The ionisation energy and band gap of 7 films with (100) faces fill the table below. None of these numbers is measured. The unnamed code computes them all with HSEsol. All calculations start from crystal structures that HSE06 has already relaxed.

| crystal | crystal structure | film | ionisation energy (eV) | band gap (eV) |
|---|---|---|---|---|
| MgZn2Hg2Te5(100) | I-4m2 | 4.5 Å | 5.61 | 2.26 |
| Zn2GeSnAs4(100) | I-4 | 11.5 Å | 5.41 | 0.87 |
| MgSn2Pb2Se5(100) | Imm2 | 8.3 Å | 4.81 | 1.47 |
| Zn4CdTe4Se(100) | Imm2 | 6.4 Å | 5.89 | 2.50 |
| Mg2InCuS4(100) | I-42m | 11.2 Å | 5.80 | 2.31 |
| Zn4CdTeSe4(100) | Imm2 | 8.2 Å | 6.02 | 2.36 |
| ScHfTaO6(100) | P4_2nm | 4.8 Å | 8.88 | 5.56 |

Between Zn2GeSnAs4(100), at 0.87 eV, and ScHfTaO6(100), at 5.56 eV, lie the band gaps of all the other crystals. Crystals with a higher ionisation energy mostly have a larger band gap as well. Compare Zn2GeSnAs4(100) with MgSn2Pb2Se5(100). The ionisation energy is higher for Zn2GeSnAs4(100), 5.41 eV against 4.81 eV, and still the band gap of Zn2GeSnAs4(100) is smaller: 0.87 eV against 1.47 eV.